### Electron affinity, ionisation energy and minimum direct gap across a set of films with (010) faces that contain fluorine

Below, 9 films with (010) faces that contain fluorine are compared by their electron affinity, ionisation energy and minimum direct gap, each calculated with PBE as implemented in Quantum ESPRESSO.

```
crystal        crystal structure                    film  electron affinity (eV)  ionisation energy (eV)  minimum direct gap (eV)
Na3Ag2F5(010)               Immm                   4.9 Å                   3.520                     5.2                     1.75
Cs4RbF5(010)                C2/m                   6.4 Å                   1.052                     4.9                     3.88
Ca2ClF3(010)                   –  8 Å, Cl at the surface                   3.363                     6.8                     3.47
Ca2BrF3(010)                   –  8 Å, Br at the surface                   3.540                     5.9                     2.42
YF3(010)                    Pnma                  10.4 Å                   1.976                     9.1                     7.17
SrMgF4(010)               Cmc2_1                   7.4 Å                   1.752                     8.1                     6.33
Ca2HF3(010)                    –   8 Å, H at the surface                   2.177                     5.4                     3.71
CaF2(010)                      –   8 Å, F at the surface                   2.282                     8.0                     5.69
PbF2(010)                   Pnma                   7.8 Å                   2.327                     6.7                     4.40
```

Among these crystals, Ca2BrF3(010) has the largest electron affinity at 3.540 eV, while Cs4RbF5(010) has the smallest at 1.052 eV. The electron affinity and the minimum direct gap tend to run counter to each other, with a larger electron affinity generally accompanied by a smaller minimum direct gap. YF3(010) does not fit this tendency: its electron affinity is larger than that of Cs4RbF5(010) (1.976 eV against 1.052 eV), yet its minimum direct gap is larger (7.17 eV against 3.88 eV).